For 16 crystals of space group I-4m2 that contain selenium, mean nearest-neighbour distance and minimum optical phonon frequency were calculated with PET-OMAD-S in UPET. The table sums up what came out. Keep in mind that the mean atomic mass is taken from the formula rather than calculated.

```
crystal	mean nearest-neighbour distance (Å)	mean atomic mass (u)	min. optical phonon at Γ (cm⁻¹)
Zn2BeSe3	2.34	62.78	65.2
Cd5Se4S	2.60	91.00	33.5
Hg5Se4S	2.62	135.09	13.3
Mg2Zn2CdSe5	2.51	68.66	40.1
Hg5Se2S3	2.58	125.71	11.9
MgScSe2I	2.65	70.82	35.1
ScGeSbSe4	2.70	79.32	-98.8
Cd5Te2SeS2	2.63	96.03	30.2
GaGeSbSe4	2.59	82.86	-105.9
MgZn2Se2S	2.41	57.51	60.3
MgCd2Se3	2.60	81.01	39.0
ScSnSe2I	2.73	89.70	23.4
MgCd4SeS4	2.51	68.12	35.4
Zn2CdSe3	2.48	80.01	48.3
Zn2CdSe2S	2.43	72.20	48.5
BeCd2Se3	2.45	78.46	39.3
```

The highest minimum optical phonon frequency in the table belongs to Zn2BeSe3, at 65.2 cm⁻¹, and the lowest to GaGeSbSe4, at -105.9 cm⁻¹. Sorting by minimum optical phonon frequency mostly sorts by mean nearest-neighbour distance in reverse: crystals with a higher minimum optical phonon frequency generally show a smaller mean nearest-neighbour distance. MgScSe2I and Hg5Se2S3 are a case where it does not hold. MgScSe2I has 35.1 cm⁻¹ for minimum optical phonon frequency and Hg5Se2S3 has 11.9 cm⁻¹, yet the mean nearest-neighbour distance of MgScSe2I is larger, at 2.65 Å against 2.58 Å. Taking the 5 crystals that contain zinc as one group, their mean minimum optical phonon frequency is 52.5 cm⁻¹, while the rest of the table averages 5.1 cm⁻¹. The phonon table follows the usual convention of writing imaginary frequencies as negative numbers. Any such entry means this form of the structure is not stable.